The table below lists the formation energy and effective electron mass of 10 crystals of four elements, calculated with PBE in VASP 6.6.1.

| crystal | formation energy (eV/atom) | electron mass (mₑ) |
|---|---|---|
| CsGeIBr2 (P4/mmm) | -1.1082 | 0.10 |
| MgSnTeSe (P3m1) | -0.5885 | 0.22 |
| Hf2SiGeO8 (C2/m) | -2.7148 | 0.38 |
| Ba2LaNbS6 (C2/m) | -1.6712 | 0.49 |
| Y4Ga3BN8 (Pm) | -0.7929 | 0.28 |
| AlGa3In2P6 (Cm) | -0.3755 | 0.10 |
| SrZnNF (P4/nmm) | -1.5217 | 0.27 |
| LaYGa2O6 (R32) | -2.6535 | 0.49 |
| Ca3CdC4O12 (P-1) | -2.0592 | 1.12 |
| Mg4Te2SeS (P4mm) | -1.0173 | 0.27 |

Among the entries, AlGa3In2P6 has the highest formation energy, at -0.3755 eV/atom, and Hf2SiGeO8 has the lowest formation energy, at -2.7148 eV/atom. Crystals with a higher formation energy tend to have a smaller effective electron mass, although the relation is not strict. Against this tendency, Y4Ga3BN8 has a higher formation energy than CsGeIBr2 (-0.7929 eV/atom and -1.1082 eV/atom) but a larger effective electron mass (0.28 mₑ and 0.10 mₑ). Ca3CdC4O12 and Hf2SiGeO8 also depart from the tendency. The formation energy of Ca3CdC4O12 is higher (-2.0592 eV/atom compared with -2.7148 eV/atom), but its effective electron mass is larger, at 1.12 mₑ against 0.38 mₑ for Hf2SiGeO8. The 3 crystals that contain oxygen have a mean formation energy of -2.4758 eV/atom, compared with -1.0108 eV/atom for the remaining ones.